**Computed electron affinity, ionisation energy, mean nearest-neighbour distance and minimum direct gap of films with (11-20) faces**

Each row is one of 18 films with (11-20) faces. The columns hold electron affinity, ionisation energy, mean nearest-neighbour distance and minimum direct gap. The values come from PBE calculations run in Quantum ESPRESSO 7.5.

```
crystal,crystal structure,film,electron affinity (eV),ionisation energy (eV),mean nearest-neighbour distance (Å),minimum direct gap (eV)
CaCuP(11-20),P6_3/mmc,4.0 Å,2.89,3.827,2.4273,0.981
Mg3ZnO4(11-20),R-3m,4.5 Å,3.71,4.335,2.0535,0.649
In2BiSb(11-20),R3m,9.5 Å,3.95,4.347,2.8912,0.399
SnPb2Se2S(11-20),P3m1,4.3 Å,3.27,4.678,2.7449,1.561
Al2CS(11-20),R-3m,9.6 Å,4.59,4.750,2.1222,0.461
In2SbP(11-20),R3m,8.9 Å,4.00,4.840,2.6385,0.844
CdPbSeS(11-20),P3m1,6.1 Å,3.72,4.903,2.6264,1.361
CuAuI2(11-20),P3m1,4.4 Å,3.29,4.954,2.5689,1.663
In2AsP(11-20),R3m,6.4 Å,4.42,5.052,2.5901,0.906
ScZnInO4(11-20),R3m,8.6 Å,3.61,5.395,2.0059,1.786
InAlN2(11-20),P3m1,6.7 Å,4.30,5.402,1.9144,1.106
Al2SbAs(11-20),P3m1,4.2 Å,3.73,5.431,2.4801,1.786
AlInP2(11-20),R3m,4.0 Å,3.67,5.742,2.3650,2.150
ZnCdSe2(11-20),P3m1,8.4 Å,4.12,5.829,2.4890,1.712
CsGeCl3(11-20),R3m,7.7 Å,2.72,5.957,2.6032,3.236
ZnS(11-20),R3m,3.8 Å,3.26,6.220,2.2665,2.963
BN(11-20),wurtzite,8.9 Å,2.80,6.646,1.5120,4.272
Y2Al2SeO5(11-20),–,"11 Å, Se at the surface",4.21,6.962,2.0086,2.768
```

The ionisation energies mostly follow the minimum direct gaps. A crystal with a larger minimum direct gap usually has a higher ionisation energy. CaCuP(11-20) and Al2CS(11-20) are one exception to this. The minimum direct gap of CaCuP(11-20) is larger (0.981 eV against 0.461 eV). Its ionisation energy is lower (3.827 eV against 4.750 eV). The ionisation energy ranges from 3.827 eV for CaCuP(11-20) to 6.962 eV for Y2Al2SeO5(11-20).